The table lists the bulk modulus, mean nearest-neighbour distance, Poisson's ratio and transverse speed of sound of 12 crystals that contain aluminium, calculated with GFN1-xTB in tblite.

```
crystal            bulk modulus (GPa)  mean nearest-neighbour distance (Å)  Poisson's ratio  transverse speed of sound (km/s)
AlB3PN3 (Cm)                   152.24                                1.584             0.30                             5.116
Al3BAs2P2 (P3m1)                82.02                                2.255             0.30                             3.365
Al2AsP (P-4m2)                  69.10                                2.392             0.29                             3.287
Al2Ga3InP6 (Pm)                 71.28                                2.418             0.28                             3.226
Al2Ga2AsP3 (Fmm2)               61.61                                2.403             0.26                             3.207
Al3As2P (Cmc2_1)                68.02                                2.383             0.30                             3.066
Al5GaAs4P2 (Cm)                 67.05                                2.388             0.30                             2.968
AlInP2 (I-42d)                  69.80                                2.429             0.31                             2.936
Al5Ga3As7P (Cm)                 63.67                                2.417             0.30                             2.678
Al2GaAs3 (Cc)                   63.51                                2.429             0.30                             2.576
AlGa6As5N2 (Cm)                 62.87                                2.246             0.28                             2.561
AlGa4As5 (I-4m2)                54.03                                2.474             0.28                             2.411
```

Where the transverse speed of sound is higher, the bulk modulus is usually higher too. One case against the trend: for Al2Ga2AsP3 the transverse speed of sound is 3.207 km/s and the bulk modulus is 61.61 GPa, for AlInP2 the transverse speed of sound is 2.936 km/s and the bulk modulus is 69.80 GPa. The higher transverse speed of sound here comes with the lower bulk modulus. Of the listed crystals, 9 contain arsenic. Their mean transverse speed of sound is 2.902 km/s, against 3.759 km/s for the remainder. Of all entries, AlB3PN3 shows the highest transverse speed of sound (5.116 km/s) and AlGa4As5 the lowest transverse speed of sound (2.411 km/s).